Calculated lattice thermal conductivity at 300 K and volume per atom, crystals that contain tin

I computed lattice thermal conductivity at 300 K and volume per atom for 6 crystals that contain tin with PET-OMat-S, using UPET. The results are in the table. The mean atomic mass is not computed. I derived it from the formula.

\begin{tabular}{lrrrr}
\hline
crystal & structure & lattice thermal conductivity at 300 K (W/(m K)) & volume per atom (Å³) & mean atomic mass (u) \\
\hline
Si4Sn & C2/m & 33.63 & 22.99 & 46.21 \\
Ba2ZrSnO6 & Fm-3m & 7.11 & 14.91 & 58.06 \\
Ge3SnO8 & Immm & 15.78 & 10.49 & 38.72 \\
GeSn3O8 & C2/m & 20.16 & 11.87 & 46.40 \\
Hf3SnO8 & P-43m & 2.86 & 11.23 & 65.18 \\
HfSn3O8 & C2/m & 19.68 & 12.66 & 55.22 \\
\hline
\end{tabular}

Si4Sn has the highest lattice thermal conductivity at 300 K in the table, 33.63 W/(m K). Hf3SnO8 has the lowest, 2.86 W/(m K). Where the lattice thermal conductivity at 300 K is higher, the mean atomic mass is mostly lower. GeSn3O8 and Ge3SnO8 go against this. GeSn3O8 has the higher lattice thermal conductivity at 300 K (20.16 W/(m K) against 15.78 W/(m K)), yet its mean atomic mass is higher: 46.40 u against 38.72 u.